I calculated the volume per atom and density of 18 crystals of two elements with B3LYP in VASP and list the results in the table below. The column of mean atomic masses reflects only the composition given by each formula, not the calculations.

```
crystal    structure  volume per atom (Å³)  mean atomic mass (u)  density (g/cm³)
SiO      zinc blende                 15.75                 22.04              2.3
KBr        rock salt                 38.30                 59.50              2.6
MgO          WC type                  9.76                 20.15              3.4
ScS        rock salt                 18.19                 38.51              3.5
ZnS      zinc blende                 20.78                 48.72              3.9
SnSe     zinc blende                 40.11                 98.84              4.1
CdS         wurtzite                 26.74                 72.23              4.5
ZnSe     zinc blende                 24.27                 72.18              4.9
BAs      zinc blende                 14.05                 42.87              5.1
InAs         WC type                 30.07                 94.87              5.2
InP        rock salt                 21.80                 72.90              5.6
ZrB        rock salt                 15.05                 51.02              5.6
BeTe       rock salt                 20.14                 68.31              5.6
GaAs       rock salt                 20.28                 72.32              5.9
InTe       rock salt                 31.99                121.21              6.3
CdSe       rock salt                 24.50                 95.69              6.5
PbS          WC type                 28.43                119.63              7.0
HfO2        fluorite                 10.87                 70.16             10.7
```

In terms of volume per atom, SnSe (40.11 Å³) and MgO (9.76 Å³) mark the two ends of the set. In general, the volume per atom is larger where the mean atomic mass is higher, although the trend is not strict. Compare InP and KBr. The mean atomic mass of InP is higher (72.90 u against 59.50 u), but its volume per atom is smaller (21.80 Å³ against 38.30 Å³), contrary to the tendency. The mean volume per atom is 12.13 Å³ for the 3 crystals that contain oxygen and 24.98 Å³ for those that do not.